Scope: 9 antimony-doped crystals. Quantities: change in volume per atom and distance to the site's neighbours. Method: PBEsol, run in VASP 6.6.1.

| crystal | crystal structure | defect | change in volume (%) | mean distance to neighbours (Å) |
|---|---|---|---|---|
| Ge2SiN4 | I-42d | Sb-doped, cell of 28 atoms | 3.337 | 2.08 |
| Sr2TiMnO6 | Fm-3m | Sb-doped, cell of 40 atoms | 2.885 | 1.96 |
| MgSiN2 | I-42d | Sb-doped, cell of 40 atoms | 2.511 | 2.33 |
| Si4GeC3 | P-43m | Sb-doped, cell of 32 atoms | 2.440 | 2.24 |
| ScTaN2 | P6_3/mmc | Sb-doped, cell of 32 atoms | 2.079 | 2.29 |
| Cs2PtH6 | Fm-3m | Sb-doped, cell of 36 atoms | 1.375 | 1.93 |
| GeSn | zinc blende | Sb-doped, cell of 32 atoms | 0.986 | 2.69 |
| Pb4Se3S | R-3m | Sb-doped, cell of 32 atoms | 0.152 | 3.07 |
| BaMg2Bi2 | P-3m1 | Sb-doped, cell of 30 atoms | −0.435 | 2.91 |

Crystals with a larger distance to the site's neighbours mostly have a smaller change in volume per atom. Sb-doped MgSiN2 departs from the tendency relative to Sb-doped Cs2PtH6: a larger distance to the site's neighbours (2.33 Å against 1.93 Å) with a larger change in volume per atom (2.511 % against 1.375 %). The extremes of distance to the site's neighbours are 3.07 Å for Sb-doped Pb4Se3S and 1.93 Å for Sb-doped Cs2PtH6. Sb-doped Sr2TiMnO6 and Sb-doped Cs2PtH6 have nearly the same distance to the site's neighbours (1.96 Å and 1.93 Å) but clearly different changes in volume per atom (2.885 % and 1.375 %).